### Maximum atomic orbital moment, maximum atomic spin moment and density of states near the Fermi level in crystals of space group I4/mmm, calculated values

Below are 15 crystals of space group I4/mmm. The columns give their maximum atomic orbital moment, maximum atomic spin moment and density of states near the Fermi level. These values come from PBEsol+SOC calculations in VASP. A separate relaxation with PBEsol gave the crystal structures. The column for mean atomic mass needs no calculation. It follows directly from the formula.

| crystal | max. orbital moment of an atom (μB) | mean atomic mass (u) | max. spin moment of an atom (μB) | DOS within 0.2 eV of the Fermi level (states/eV per atom) |
|---|---|---|---|---|
| Nd2CuO4 | 2.167 | 59.4 | 2.7 | 1.40 |
| Nd2NiO4 | 2.085 | 58.7 | 2.6 | 1.61 |
| Ce2CuO4 | 0.410 | 58.3 | 0.6 | 1.32 |
| BaMn2Pb2 | 0.077 | 132.3 | 3.6 | 0.41 |
| Fe3N2 | 0.071 | 39.1 | 2.1 | 0.83 |
| MnGaNi2 | 0.030 | 60.5 | 3.2 | 0.48 |
| BaMn2Sn2 | 0.029 | 96.9 | 3.5 | 0.41 |
| Gd2CuO4 | 0.018 | 63.1 | 6.7 | 0.11 |
| YFe2Ge2 | 0.016 | 69.2 | 0.6 | 0.97 |
| Mn3N2 | 0.015 | 38.6 | 2.7 | 0.71 |
| Ti2Co | 0.013 | 51.6 | 0.3 | 0.89 |
| BaMn2Al2 | 0.007 | 60.2 | 3.3 | 1.32 |
| VPd3 | 0.007 | 92.6 | 0.4 | 0.84 |
| Mn8Cr | 0.005 | 54.6 | 1.0 | 1.81 |
| BaMn2In2 | 0.003 | 95.4 | 3.7 | 1.07 |

The largest maximum atomic orbital moment belongs to Nd2CuO4, with 2.167 μB. The smallest belongs to BaMn2In2, with 0.003 μB. In this table, the maximum atomic orbital moment and the mean atomic mass show no clear relation. Consider the 4 crystals that contain oxygen. On average their maximum atomic orbital moment is 1.170 μB. The other crystals average 0.025 μB.